# Data brief on point defects in crystals that contain silver: substitution energy and distance to the site's neighbours

I ran PBEsol calculations in VASP on 17 point defects in crystals that contain silver, and the table below collects their substitution energy and distance to the site's neighbours.

<table>
<tr><th>crystal</th><th>crystal structure</th><th>defect</th><th>substitution energy (eV)</th><th>mean distance to neighbours (Å)</th></tr>
<tr><td>SrAg4Sb2</td><td>R-3m</td><td>Se-doped, cell of 28 atoms</td><td>-0.350</td><td>3.10</td></tr>
<tr><td>Ag3Sb</td><td>Pmm2</td><td>Cd-doped, cell of 32 atoms</td><td>-0.036</td><td>3.03</td></tr>
<tr><td>ScAg</td><td>CsCl type</td><td>Au-doped, cell of 32 atoms</td><td>-1.133</td><td>2.90</td></tr>
<tr><td>TiAg</td><td>P4/nmm</td><td>Li-doped, cell of 32 atoms</td><td>-0.016</td><td>2.88</td></tr>
<tr><td>InCu2Ag3</td><td>P-6m2</td><td>Pd-doped, cell of 24 atoms</td><td>-0.226</td><td>2.87</td></tr>
<tr><td>Ag</td><td>hcp</td><td>Zn-doped, cell of 36 atoms</td><td>-0.281</td><td>2.84</td></tr>
<tr><td>MgAg3</td><td>I4/mmm</td><td>Cu-doped, cell of 32 atoms</td><td>1.105</td><td>2.83</td></tr>
<tr><td>Ag3As</td><td>P6_3cm</td><td>Ge-doped, cell of 24 atoms</td><td>-0.175</td><td>2.80</td></tr>
<tr><td>InAgSe2</td><td>R-3m</td><td>Zn-doped, cell of 28 atoms</td><td>0.654</td><td>2.68</td></tr>
<tr><td>MgAg6Cl8</td><td>Fm-3m</td><td>Se-doped, cell of 30 atoms</td><td>1.151</td><td>2.65</td></tr>
<tr><td>Ag2Se</td><td>P2_12_12_1</td><td>As-doped, cell of 24 atoms</td><td>0.886</td><td>2.65</td></tr>
<tr><td>ZnCuAgSiTe4</td><td>I-4</td><td>Ge-doped, cell of 32 atoms</td><td>0.016</td><td>2.64</td></tr>
<tr><td>AlAgTe2</td><td>Pm</td><td>Pt-doped, cell of 32 atoms</td><td>-1.271</td><td>2.60</td></tr>
<tr><td>Ag5IO6</td><td>R-3c</td><td>Zn-doped, cell of 24 atoms</td><td>-1.795</td><td>2.54</td></tr>
<tr><td>Ag2SnPbSe4</td><td>I-4</td><td>Si-doped, cell of 32 atoms</td><td>-0.218</td><td>2.30</td></tr>
<tr><td>Ag5Pb2O6</td><td>P-31m</td><td>C-doped, cell of 26 atoms</td><td>4.886</td><td>2.15</td></tr>
<tr><td>Ag2O</td><td>Cmme</td><td>Mg-doped, +1.6% biaxial strain in the (110) plane, cell of 24 atoms</td><td>-2.849</td><td>1.88</td></tr>
</table>

Of all entries, Se-doped SrAg4Sb2 shows the largest distance to the site's neighbours, 3.10 Å. At the other end is Mg-doped Ag2O, with 1.88 Å. There is no evident trend connecting the distance to the site's neighbours with the substitution energy in these data. The crystals that contain oxygen, 3 in number, average 2.19 Å in distance to the site's neighbours, while the rest average 2.77 Å. The defects are neutral, and their energies are for atoms exchanged with the pure elements.